### Crystals of space group C2/m that contain sulfur: Poisson's ratio, Young's modulus and longitudinal speed of sound

Calculated Poisson's ratio, Young's modulus and longitudinal speed of sound are given for 12 crystals of space group C2/m that contain sulfur, using PET-OMat-S as implemented in UPET.

| crystal | Poisson's ratio | Young's modulus (GPa) | longitudinal speed of sound (km/s) |
|---|---|---|---|
| Pb3Se2S | 0.285 | 61.2 | 3.200 |
| Ge6Te2Se3S | 0.162 | 57.6 | 3.334 |
| PtSn3Se4S4 | 0.235 | 57.2 | 3.510 |
| Ag2SnPbS4 | 0.368 | 46.8 | 3.564 |
| HfPt2SnS8 | 0.237 | 66.3 | 3.635 |
| CdPbS2 | 0.318 | 63.5 | 3.684 |
| Cd5PbS6 | 0.293 | 76.0 | 4.063 |
| MnSnS2 | 0.305 | 74.3 | 4.633 |
| NaLiS2 | 0.239 | 40.5 | 4.844 |
| NaFeS2O8 | 0.212 | 65.6 | 5.075 |
| MnGeS2 | 0.258 | 90.5 | 5.081 |
| Al2NiS4 | 0.308 | 90.6 | 6.048 |

No clear relation between Poisson's ratio and Young's modulus is apparent in this table. The 4 crystals that contain lead have a mean Poisson's ratio of 0.316, the others 0.244. With a Poisson's ratio of 0.237, HfPt2SnS8 is close to NaLiS2 (0.239). Their Young's moduli, however, are 66.3 GPa and 40.5 GPa.